# Table of substitution energy and maximum atomic spin moment, point defects in crystals that contain silicon

Calculated values of substitution energy and maximum atomic spin moment for 7 point defects in crystals that contain silicon follow. Method: HSE06. Program: unnamed code.

```
crystal,crystal structure,defect,substitution energy (eV),max. spin moment of an atom (μB)
BeSiN2,Pna2_1,"Se-doped, cell of 64 atoms",7.2,0.1
SiN2,Pa-3,"Zn-doped, cell of 48 atoms",6.5,0.2
ZrSiO4,I4_1/amd,"B-doped, cell of 48 atoms",4.5,0.2
CdCu2SiS4,Pmn2_1,"Ga-doped, cell of 32 atoms",1.0,0.3
SiC,P3m1,"Co-doped, cell of 40 atoms",4.0,1.7
Ni2SiO4,spinel,"Cu-doped, cell of 28 atoms",2.1,1.7
FeCo2Si,Heusler,"Pb-doped, cell of 32 atoms",3.4,3.3
```

Where the substitution energy is higher, the maximum atomic spin moment is usually smaller. Compare Pb-doped FeCo2Si and Ga-doped CdCu2SiS4: substitution energy 3.4 eV against 1.0 eV, maximum atomic spin moment 3.3 μB against 0.3 μB. Despite the higher substitution energy, Pb-doped FeCo2Si has the larger maximum atomic spin moment. Se-doped BeSiN2 sits at the bottom in maximum atomic spin moment with 0.1 μB. Pb-doped FeCo2Si sits at the top with 3.3 μB.

Neutral defects only. The reference for exchanged atoms is the pure elements.